## Table of formation energy and minimum direct gap for crystals of three elements

Calculated values of formation energy and minimum direct gap are given below for 13 crystals of three elements. All were obtained with PBE in ABINIT.

| crystal | formation energy (eV/atom) | minimum direct gap (eV) |
|---|---|---|
| GeSn5N8 (Pm) | 0.305 | 0.2 |
| HgPb3Se4 (R-3m) | -0.433 | 0.5 |
| Cd3Se2S (P3m1) | -0.634 | 0.6 |
| Si2P2O (Cmc2_1) | -0.784 | 1.7 |
| K2PtI6 (Fm-3m) | -0.886 | 0.4 |
| SnCO4 (Cc) | -1.147 | 1.9 |
| CdCuF3 (P2/m) | -1.658 | 1.1 |
| Mg5HgO6 (C2/m) | -2.166 | 1.5 |
| Mg3ZnO4 (P4/mmm) | -2.325 | 3.3 |
| HfGeO4 (I-4m2) | -2.448 | 3.1 |
| ScCuF4 (R-3m) | -2.761 | 0.8 |
| LiAlF4 (R-3m) | -3.042 | 6.8 |
| Sr2ClF3 (R3m) | -3.549 | 5.9 |

A higher formation energy mostly goes with a smaller minimum direct gap. An exception is seen for SnCO4 and ScCuF4: SnCO4 has the higher formation energy of the two (-1.147 eV/atom against -2.761 eV/atom), yet its minimum direct gap is larger (1.9 eV against 0.8 eV). For Cd3Se2S, a higher formation energy is obtained than for K2PtI6 (-0.634 eV/atom against -0.886 eV/atom). Even so, the minimum direct gap of Cd3Se2S (0.6 eV) is larger than that of K2PtI6 (0.4 eV), so this pair runs counter to the tendency as well. The largest minimum direct gap in the table is found for LiAlF4 (6.8 eV), the smallest for GeSn5N8 (0.2 eV).